Calculated bulk modulus and longitudinal speed of sound of crystals of space group P-3m1 that contain oxygen

PBEsol calculations in the unnamed code give the bulk modulus and longitudinal speed of sound shown below for 12 crystals of space group P-3m1 that contain oxygen.

| crystal | bulk modulus (GPa) | longitudinal speed of sound (km/s) |
|---|---|---|
| Mg2NbO3 | 201 | 8.33 |
| Ba3HfTi2O9 | 175 | 6.79 |
| Mg2TaO3 | 204 | 6.75 |
| Ba3TiSn2O9 | 161 | 6.54 |
| Ti3SnPb2O9 | 191 | 6.48 |
| Ba3ZrSn2O9 | 156 | 6.41 |
| Ba3HfSn2O9 | 158 | 6.16 |
| ScInCu2O4 | 142 | 5.96 |
| Ce2GdO3 | 161 | 5.54 |
| K3NaS2O8 | 34 | 4.78 |
| BaSrO2 | 82 | 4.76 |
| Sr2MnPbO6 | 63 | 4.13 |

Crystals whose bulk modulus is higher tend to have a higher longitudinal speed of sound as well. One case against the tendency is Ce2GdO3 versus Ba3ZrSn2O9: bulk modulus 161 GPa against 156 GPa, but longitudinal speed of sound 5.54 km/s against 6.41 km/s, so the longitudinal speed of sound of Ce2GdO3 is lower. Mg2TaO3 shows the highest bulk modulus here (204 GPa), while K3NaS2O8 shows the lowest (34 GPa).